Calculated density, formation energy and band gap of crystals of space group R3m

Listed here are the density, formation energy and band gap of 18 crystals of space group R3m. Each value was computed with PBEsol in VASP 6.6.1.

```
crystal,density (g/cm³),formation energy (eV/atom),band gap (eV)
MgAl3GaCdO8,4.78,-2.594,3.115
Na2TaNbO6,5.60,-2.650,2.192
Be4CdS5,3.20,-0.910,1.849
Na2Li2TeO,2.97,-1.017,0.955
Zn2Pb3Se2S3,5.84,-0.427,0.734
KSe3Cl,3.38,-0.402,0.699
ZrHf2N4,9.14,-1.751,0.671
Rb2SI3Br3,4.40,-0.891,0.622
Al5Sb3P2,3.65,-0.215,0.273
Cd2SnPb2Se5,7.51,-0.487,0.256
CaSbCN,3.44,-0.042,0.237
AlCoCu2,7.49,-0.010,0.000
SnPbPCl,6.24,-0.397,0.000
Co2PdRu2Si10,5.59,-0.431,0.000
AlIn4Sb2As3,5.34,-0.138,0.000
Hf2TiNb2N5,10.34,-1.675,0.000
TiCdSb2,6.53,0.120,0.000
Si4Ge7Sn3,4.78,0.077,0.000
```

In general, the higher the formation energy, the smaller the band gap. An exception is KSe3Cl. It has a higher formation energy than Hf2TiNb2N5 (-0.402 eV/atom and -1.675 eV/atom), yet a larger band gap (0.699 eV and 0.000 eV).